Table: maximum atomic spin moment and gap between filled and empty levels of point defects in crystals that contain silicon

The table below lists the maximum atomic spin moment and gap between filled and empty levels of 11 point defects in crystals that contain silicon, all calculated with mBJ in VASP. Geometry: relaxed with PBE prior to the calculations recorded here.

| crystal | crystal structure | defect | max. spin moment of an atom (μB) | gap between filled and empty levels (eV) |
|---|---|---|---|---|
| SiO2 | P4_2/mnm | F interstitial, cell of 25 atoms | 0.68 | 3.866 |
| Ge2SiN4 | Cc | Si vacancy, cell of 27 atoms | 0.59 | 1.911 |
| Si3Ge3N8 | R3 | Si vacancy, cell of 27 atoms | 0.59 | 1.750 |
| Si2GeN4 | Pm | Ge vacancy (site 1 of 2), cell of 27 atoms | 0.61 | 1.559 |
| Mg2SiGeN4 | Pc | N vacancy (site 4 of 4), cell of 31 atoms | 0.18 | 1.400 |
| Mg2SiSnN4 | I-4 | Mg vacancy (site 2 of 2), cell of 31 atoms | 0.39 | 0.556 |
| ZrSi5N8 | I-4 | Bi-doped, cell of 28 atoms | 0.22 | 0.368 |
| ZnSiN2 | R3m | 25% B | 0.30 | 0.000 |
| Si3N4 | P6_3/m | N vacancy (site 1 of 2), cell of 27 atoms | 0.11 | 0.000 |
| Si2PbN4 | I-42d | Sb-doped, cell of 28 atoms | 0.15 | 0.000 |
| Co8Si7Ge | R3 | 12.5% Ru | 0.44 | 0.000 |

In most cases, a crystal with a larger gap between filled and empty levels also showed a larger maximum atomic spin moment. One case ran the other way: the N vacancy in Mg2SiGeN4, with the larger gap between filled and empty levels (1.400 eV against 0.000 eV for Co8Si7Ge with 12.5% Ru), had a maximum atomic spin moment of 0.18 μB, smaller than the 0.44 μB of Co8Si7Ge with 12.5% Ru.